The table below lists the band gap, ionisation energy and electron affinity of 9 films with (11-20) faces, calculated with PBE+D3(BJ) in GPAW. Structural relaxation was carried out separately, using PBEsol, before the properties were calculated.

```
crystal          crystal structure    film  band gap (eV)  ionisation energy (eV)  electron affinity (eV)
SrBiSbO6(11-20)               P312  10.9 Å            1.1                     7.0                     5.9
Ca2BrCl3(11-20)              P-6m2   9.4 Å            4.1                     5.9                     1.9
MgZnSe2(11-20)                 R3m   6.1 Å            2.3                     5.8                     3.5
K2BrCl(11-20)                 R-3m   6.8 Å            3.9                     5.5                     1.6
AlInP2(11-20)                  R3m  10.0 Å            1.1                     5.4                     4.3
CdTe(11-20)               wurtzite  11.5 Å            1.5                     5.3                     3.8
GaTlAsP(11-20)                 R3m   8.3 Å            0.9                     5.0                     4.1
In3As2P(11-20)                P3m1   6.4 Å            0.5                     4.9                     4.4
SrCaO2(11-20)                P-6m2   3.4 Å            0.6                     1.7                     1.1
```

Sorting the table by band gap shows the ionisation energy generally increasing as well, with some exceptions. The tendency does not hold for K2BrCl(11-20) and SrBiSbO6(11-20). The band gap is 3.9 eV for K2BrCl(11-20) and 1.1 eV for SrBiSbO6(11-20), while the ionisation energy is 5.5 eV and 7.0 eV respectively, so the ionisation energy of K2BrCl(11-20) is lower.